Below are calculated elastic constant C44, elastic constant C13 and longitudinal speed of sound for 8 crystals that contain nickel. Method: MACE-MPA-0, program: MACE 0.3.16.

```
crystal,C44 (GPa),C13 (GPa),longitudinal speed of sound (km/s)
Ni3Ag3Sn2 (P4mm),29.8,73.7,3.65
La2GaInNi8 (P-6m2),48.1,83.3,4.72
Mn2FeNi4Pt (P4mm),119.8,121.3,5.09
Ti2NiMo (P4/mmm),35.5,91.1,5.27
MnFe7Ni5Pt (P4mm),114.8,136.0,5.55
Co2NiCu (I4/mmm),127.6,144.8,5.95
Al2CoNi2 (I4/mmm),117.5,135.9,6.35
V2CoNiSi2 (P-4m2),79.9,145.0,7.07
```

Of all the crystals here, Ni3Ag3Sn2 has the lowest longitudinal speed of sound, 3.65 km/s, and V2CoNiSi2 the highest, 7.07 km/s. Elastic constant C13 and longitudinal speed of sound tend to move together here. The crystals with a higher elastic constant C13 mostly show a higher longitudinal speed of sound. This does not hold for Mn2FeNi4Pt and Ti2NiMo, though: the elastic constant C13 of Mn2FeNi4Pt is higher (121.3 GPa compared with 91.1 GPa), yet its longitudinal speed of sound is lower than that of Ti2NiMo (5.09 km/s compared with 5.27 km/s). The 3 crystals that contain cobalt have a mean longitudinal speed of sound of 6.46 km/s, the others one of 4.86 km/s.